### Table of volume per atom and band gap for crystals that contain sulfur

We computed the volume per atom and band gap of 7 crystals that contain sulfur at the PBEsol level in VASP 6.6.1, and the table gathers the values. The mean atomic mass needs no calculation beyond the formula of each crystal.

```
crystal       structure  mean atomic mass (u)  volume per atom (Å³)  band gap (eV)
Li2CrGeS6            R3                  33.1                17.523           0.00
Hg4SeS3           P-43m                 122.2                26.367           0.00
BeCu2S2          I4/mmm                  40.0                14.004           0.00
Cd3TeSeS             Cm                  96.0                28.842           0.43
Cd5PbS6            P3m1                  80.1                26.232           1.13
Cd4SiS6              Cc                  60.9                22.671           1.43
NaAl2Ag3B2S8         C2                  42.4                18.491           2.12
```

- On the whole, the volume per atom rises with the mean atomic mass.
- One exception is given by Hg4SeS3 and Cd3TeSeS: the mean atomic mass is higher for Hg4SeS3 (122.2 u) than for Cd3TeSeS (96.0 u), while the volume per atom is smaller for Hg4SeS3 (26.367 Å³) than for Cd3TeSeS (28.842 Å³).
- Of the crystals listed, 3 contain cadmium. Their volume per atom averages 25.915 Å³, against 19.096 Å³ for the remaining ones.
- Of all the entries, Cd3TeSeS reaches the largest volume per atom (28.842 Å³), while BeCu2S2 has the smallest volume per atom (14.004 Å³).